# Calculated volume per atom, Young's modulus and bulk modulus of crystals of space group F-43m

Below are 13 crystals of space group F-43m. For each, volume per atom, Young's modulus and bulk modulus were calculated with PBEsol, using GPAW 26.7.0.

```
crystal    volume per atom (Å³)  Young's modulus (GPa)  bulk modulus (GPa)
Si7GeC8                   10.60                    422                 218
CsNaGeH6                  15.24                     29                  21
ZnIn4CdO8                 13.26                    137                 146
Li2AuGe                   14.70                     91                  71
CsNaGeF6                  17.03                     27                  29
LiGaInPt                  15.83                     76                 107
AlNiRhRu                  12.70                    237                 219
CsNaGeCl6                 29.31                     20                  16
NbMnAlCo                  12.76                    300                 220
LiAgPtSn                  16.37                     56                 115
TiSiO4                    20.77                     71                 116
Li2MgCd                   18.77                     43                  33
CsNaGeBr6                 35.33                     14                  14
```

NbMnAlCo has the highest bulk modulus in the table, 220 GPa. The lowest bulk modulus belongs to CsNaGeBr6, with 14 GPa. Sorted by Young's modulus, the crystals show a mostly rising bulk modulus. A crystal with a higher Young's modulus usually has a higher bulk modulus. Compare Li2AuGe and LiAgPtSn. For Li2AuGe, the Young's modulus is 91 GPa, for LiAgPtSn it is 56 GPa. So the Young's modulus of Li2AuGe is higher. But the bulk modulus of Li2AuGe, 71 GPa, is lower than that of LiAgPtSn, 115 GPa. Split the table by whether the crystals contain sodium. The 4 that do have a mean bulk modulus of 20 GPa. The others have a mean of 138 GPa. Series with one element moving down a group: CsNaGeF6 29 GPa, CsNaGeCl6 16 GPa, CsNaGeBr6 14 GPa. The bulk modulus falls at each step.